Calculated distance to the site's neighbours, maximum gap near the Fermi level, change in volume per atom and substitution energy for point defects in crystals that contain aluminium

I ran PBEsol calculations in the unnamed code on 8 point defects in crystals that contain aluminium to get their distance to the site's neighbours, maximum gap near the Fermi level, change in volume per atom and substitution energy. The table gives the results.

```
crystal     crystal structure                      defect  mean distance to neighbours (Å)  max. gap near the Fermi level (eV)  change in volume (%)  substitution energy (eV)
GaAlN2                     Cm  Zn-doped, cell of 36 atoms                           1.9937                                 2.7                  0.22                     2.623
Sc2Al2InN5                R3m  Ge-doped, cell of 40 atoms                           2.1243                                 0.7                 −1.30                     0.210
Ga3AlN4                  P3m1   O-doped, cell of 32 atoms                           2.0068                                 1.9                  1.22                    −0.607
AlN                  wurtzite  Li-doped, cell of 72 atoms                           2.0500                                 3.8                  0.45                     5.905
TiAl2O5                  Cmcm   S-doped, cell of 48 atoms                           2.2412                                 2.3                  3.65                     4.760
Sc4AlN5                  I4/m   S-doped, cell of 30 atoms                           2.4007                                 0.2                  3.50                     1.144
Al3InN4                  P3m1  Si-doped, cell of 32 atoms                           1.8023                                 1.2                 −0.52                     1.397
GaAlP2                    R3m  Cd-doped, cell of 28 atoms                           2.5108                                 0.5                  1.04                     1.391
```

The maximum gap near the Fermi level ranges from 0.2 eV for S-doped Sc4AlN5 to 3.8 eV for Li-doped AlN. I see the maximum gap near the Fermi level and the substitution energy rising together in most cases: a crystal with a larger maximum gap near the Fermi level usually has a higher substitution energy. An exception I find is O-doped Ga3AlN4, whose maximum gap near the Fermi level (1.9 eV) is larger than that of Cd-doped GaAlP2 (0.5 eV) while its substitution energy (−0.607 eV) is lower than that of Cd-doped GaAlP2 (1.391 eV).

For the defect energies I assume neutral defects and atoms exchanged with the pure elements.